## Computed formation energy, maximum atomic spin moment and mean nearest-neighbour distance of selected crystals that contain cobalt

15 crystals that contain cobalt are listed below with their formation energy, maximum atomic spin moment and mean nearest-neighbour distance. All values were calculated with r2SCAN in the unnamed code.

```json
[
  {"crystal": "MnCo5Pd2 (I4/mmm)", "formation energy (eV/atom)": -0.040, "max. spin moment of an atom (μB)": 3.782, "mean nearest-neighbour distance (Å)": 2.60},
  {"crystal": "Mn2FeCo2Ni7 (Pm)", "formation energy (eV/atom)": -0.144, "max. spin moment of an atom (μB)": 3.519, "mean nearest-neighbour distance (Å)": 2.48},
  {"crystal": "MnCo3 (Cu3Au type)", "formation energy (eV/atom)": -0.002, "max. spin moment of an atom (μB)": 3.506, "mean nearest-neighbour distance (Å)": 2.55},
  {"crystal": "BaCoF6 (R-3m)", "formation energy (eV/atom)": -2.809, "max. spin moment of an atom (μB)": 3.474, "mean nearest-neighbour distance (Å)": 1.97},
  {"crystal": "CaCoF6 (R-3m)", "formation energy (eV/atom)": -2.678, "max. spin moment of an atom (μB)": 3.464, "mean nearest-neighbour distance (Å)": 1.93},
  {"crystal": "MnCoRuSi (F-43m)", "formation energy (eV/atom)": -0.479, "max. spin moment of an atom (μB)": 3.102, "mean nearest-neighbour distance (Å)": 2.49},
  {"crystal": "MnCo (CsCl type)", "formation energy (eV/atom)": -0.148, "max. spin moment of an atom (μB)": 3.026, "mean nearest-neighbour distance (Å)": 2.46},
  {"crystal": "TiCoO3 (R-3)", "formation energy (eV/atom)": -2.475, "max. spin moment of an atom (μB)": 2.530, "mean nearest-neighbour distance (Å)": 1.90},
  {"crystal": "MgCd2CoO4 (P3m1)", "formation energy (eV/atom)": -1.528, "max. spin moment of an atom (μB)": 2.438, "mean nearest-neighbour distance (Å)": 2.03},
  {"crystal": "CoNi3Pd4 (R3m)", "formation energy (eV/atom)": 0.047, "max. spin moment of an atom (μB)": 2.163, "mean nearest-neighbour distance (Å)": 2.57},
  {"crystal": "Co3Au3Sn2 (R-3m)", "formation energy (eV/atom)": 0.168, "max. spin moment of an atom (μB)": 1.950, "mean nearest-neighbour distance (Å)": 2.62},
  {"crystal": "CoCu (CsCl type)", "formation energy (eV/atom)": 0.305, "max. spin moment of an atom (μB)": 1.852, "mean nearest-neighbour distance (Å)": 2.44},
  {"crystal": "Al2CoNi5 (I4/mmm)", "formation energy (eV/atom)": -0.366, "max. spin moment of an atom (μB)": 1.682, "mean nearest-neighbour distance (Å)": 2.49},
  {"crystal": "HfV3Co4 (Im-3m)", "formation energy (eV/atom)": -0.168, "max. spin moment of an atom (μB)": 1.430, "mean nearest-neighbour distance (Å)": 2.57},
  {"crystal": "SrCo2O3 (Cmmm)", "formation energy (eV/atom)": -1.636, "max. spin moment of an atom (μB)": 1.157, "mean nearest-neighbour distance (Å)": 1.99}
]
```

In most cases, the formation energy is higher where the mean nearest-neighbour distance is larger. HfV3Co4 runs against this: its mean nearest-neighbour distance is larger than that of CoCu (2.57 Å against 2.44 Å), yet its formation energy is lower (-0.168 eV/atom against 0.305 eV/atom). TiCoO3 sits at the bottom in mean nearest-neighbour distance with 1.90 Å. Co3Au3Sn2 sits at the top with 2.62 Å.